Calculated transverse speed of sound, maximum zone-centre phonon frequency without LO shift, elastic constant C44 and density of crystals of four elements

All transverse speed of sound, maximum zone-centre phonon frequency without LO shift, elastic constant C44 and density values in the following table come from PBE calculations in GPAW. The table covers 8 crystals of four elements.

| crystal | transverse speed of sound (km/s) | max. phonon at Γ, no LO shift (cm⁻¹) | C44 (GPa) | density (g/cm³) |
|---|---|---|---|---|
| Zn2HgTeSe2 (P3m1) | 1.794 | 212.2 | 18 | 6.15 |
| KNa2PS4 (I-42m) | 2.143 | 516.5 | 11 | 1.97 |
| AlIn2SbAs2 (I-4m2) | 2.274 | 318.7 | 32 | 4.99 |
| Zn3TeSeS (P3m1) | 2.316 | 295.1 | 23 | 4.97 |
| ZrPbSeO2 (P4/mmm) | 2.670 | 368.1 | 21 | 7.07 |
| SrCaSn2O6 (Fm-3m) | 3.931 | 801.0 | 77 | 5.64 |
| K2NbBiO6 (Fm-3m) | 4.053 | 764.9 | 75 | 5.68 |
| Si5GeSnC5 (R3) | 5.455 | 769.9 | 99 | 4.19 |

I see a tendency for elastic constant C44 and transverse speed of sound to go up together, with some exceptions. Not every pair fits. The transverse speed of sound of AlIn2SbAs2 is lower than that of ZrPbSeO2 (2.274 km/s against 2.670 km/s), although the elastic constant C44 of AlIn2SbAs2 is higher (32 GPa against 21 GPa).

I expect the volumes from PBE to be slightly larger than measured, and the densities therefore slightly too low.